We calculated the density of states near the Fermi level, density and lattice parameter a of 11 crystals of the Cu3Au type. The calculations used rev-vdW-DF2 and were run in CP2K.

```
crystal,DOS within 0.2 eV of the Fermi level (states/eV per atom),density (g/cm³),a (Å)
GaIr3,1.16,18.60,3.864
InIr3,1.07,18.30,3.974
AlIr3,1.04,17.62,3.846
CdPt3,1.02,17.73,4.028
AgPt3,0.92,18.21,3.984
LaPb3,0.59,10.07,5.005
Cu3Pt,0.43,12.37,3.727
ZrPd3,0.41,10.60,4.006
Mg3Zn,0.40,2.78,4.355
Pd3Pb,0.34,12.56,4.114
LaPd3,0.25,10.09,4.225
```

At the top of the range in lattice parameter a is LaPb3, with 5.005 Å. At the bottom is Cu3Pt, with 3.727 Å. In general, a larger lattice parameter a goes with a lower density.

AgPt3 and Cu3Pt break the tendency. With 3.984 Å, AgPt3 has a larger lattice parameter a than Cu3Pt, which has 3.727 Å. Yet the density of AgPt3, 18.21 g/cm³, is higher than that of Cu3Pt, 12.37 g/cm³. CdPt3 and ZrPd3 have nearly the same lattice parameter a, 4.028 Å and 4.006 Å. Their densities differ clearly, with 17.73 g/cm³ against 10.60 g/cm³. Only one element differs along AlIr3 3.846 Å, GaIr3 3.864 Å, InIr3 3.974 Å, each time one row further down the group. Each step raises the lattice parameter a.